### Densities of states near the Fermi level of crystals that contain molybdenum

This table holds densities of states near the Fermi level for 13 crystals that contain molybdenum. The calculations used PBE as implemented in GPAW. Geometries were taken from an earlier relaxation with r2SCAN. Mean atomic masses come from the formulas, not from the calculations.

| crystal | structure | DOS within 0.2 eV of the Fermi level (states/eV per atom) | mean atomic mass (u) |
|---|---|---|---|
| TiTaWMo | Pmmn | 1.02 | 127 |
| TaMo3 | R-3m | 0.47 | 117 |
| NbMo3 | R-3m | 0.51 | 95 |
| Hf2Ru3MoSi3 | Amm2 | 0.59 | 93 |
| HfMoSi2 | Pmm2 | 0.45 | 83 |
| MoAs2 | C2/m | 0.36 | 82 |
| HfMoN2 | P-6m2 | 0.43 | 76 |
| Mo2As2O | R-3m | 0.73 | 72 |
| MoAsP | Cm | 0.30 | 67 |
| Ti2Ru3MoSi3 | Amm2 | 0.75 | 64 |
| ZrMoSi2 | Pmm2 | 0.49 | 61 |
| TiMoSi2 | Pmm2 | 0.47 | 50 |
| Ti2NbMoSi4 | Pmm2 | 0.49 | 50 |

The highest density of states near the Fermi level is found for TiTaWMo (1.02 states/eV per atom), the lowest density of states near the Fermi level for MoAsP (0.30 states/eV per atom). We see no clear link between the density of states near the Fermi level and the mean atomic mass here. For the 4 crystals that contain titanium, the density of states near the Fermi level averages 0.68 states/eV per atom. The remaining crystals average 0.48 states/eV per atom.